For 12 crystals that contain molybdenum, the maximum zone-centre phonon frequency without LO shift, shear modulus and density given below were computed with UPET at the PET-OMAD-S level. Unlike the other columns, the mean atomic mass is determined by the formula alone and not by the calculations.

```
crystal           mean atomic mass (u)  max. phonon at Γ, no LO shift (cm⁻¹)  shear modulus (GPa)  density (g/cm³)
Ta2V3MoC6 (P3m1)                  56.9                                 708.0                  168              9.7
Ti2VMoN2 (Imm2)                   45.1                                 691.5                   90              6.4
WMo3N4 (C2/m)                     66.0                                 630.4                  200             11.1
HfMo2N3 (P-3m1)                   68.7                                 605.1                  115             11.0
Ta2WMoP4 (Pmm2)                   95.7                                 422.1                  114             10.8
VWMo2Si8 (I-4m2)                  54.3                                 414.2                  156              6.9
Nb3MoSi8 (P2/m)                   49.9                                 343.2                  114              5.9
ZrHf3Mo8 (R3m)                   116.2                                 327.1                   45             11.0
Zr3Mo3Si2 (R32)                   77.2                                 298.9                   80              7.7
VMo3 (Cmmm)                       84.7                                 272.6                   83              9.5
Ru11Mo (R32)                     100.6                                 261.7                  177             12.4
NbWMo2 (Cmmm)                    117.2                                 240.7                   86             12.2
```

The highest maximum zone-centre phonon frequency without LO shift in the table, 708.0 cm⁻¹, belongs to Ta2V3MoC6, and the lowest, 240.7 cm⁻¹, to NbWMo2. The data indicate an inverse tendency: where the mean atomic mass is higher, the maximum zone-centre phonon frequency without LO shift is mostly lower.

One departure from the trend concerns WMo3N4 and Nb3MoSi8: the mean atomic mass of WMo3N4 is higher (66.0 u versus 49.9 u), yet its maximum zone-centre phonon frequency without LO shift (630.4 cm⁻¹) is higher than that of Nb3MoSi8 (343.2 cm⁻¹). For the 3 entries that contain nitrogen, the mean maximum zone-centre phonon frequency without LO shift amounts to 642.3 cm⁻¹, as against 365.4 cm⁻¹ for the rest.